Values of density of states near the Fermi level, outward shift of the neighbours and maximum shift of a host atom for 6 point defects in crystals that contain hafnium are given below. They were calculated with GPAW at the PBE level.

```
crystal   crystal structure                                       defect  DOS within 0.4 eV of the Fermi level (states/eV per atom)  mean outward shift of neighbours (Å)  max. shift of a host atom (Å)
HfFe2           cubic Laves                 Hf vacancy, cell of 23 atoms                                                      0.890                                 -0.04                            0.3
ZrHfMo4               F-43m          Mo-on-Hf antisite, cell of 24 atoms                                                      0.690                                 -0.01                            0.0
HfSi                   Pnma                 Si vacancy, cell of 31 atoms                                                      0.416                                 -0.03                            0.1
HfN               rock salt                 Hf vacancy, cell of 31 atoms                                                      0.290                                  0.05                            0.1
HfB2                 P6/mmm                  B vacancy, cell of 23 atoms                                                      0.242                                  0.04                            0.0
HfMnBe24               C2/m  Be vacancy (site 3 of 10), cell of 25 atoms                                                      0.225                                  0.03                            0.1
```

The Hf vacancy in HfFe2 has the highest density of states near the Fermi level in the table, at 0.890 states/eV per atom. The Be vacancy in HfMnBe24 has the lowest, at 0.225 states/eV per atom. The outward shift of the neighbours and the density of states near the Fermi level tend to move in opposite directions in this table. An exception: the Hf vacancy in HfN has a larger outward shift of the neighbours than the Be vacancy in HfMnBe24 (0.05 Å against 0.03 Å), yet its density of states near the Fermi level of 0.290 states/eV per atom is higher than the 0.225 states/eV per atom of the Be vacancy in HfMnBe24.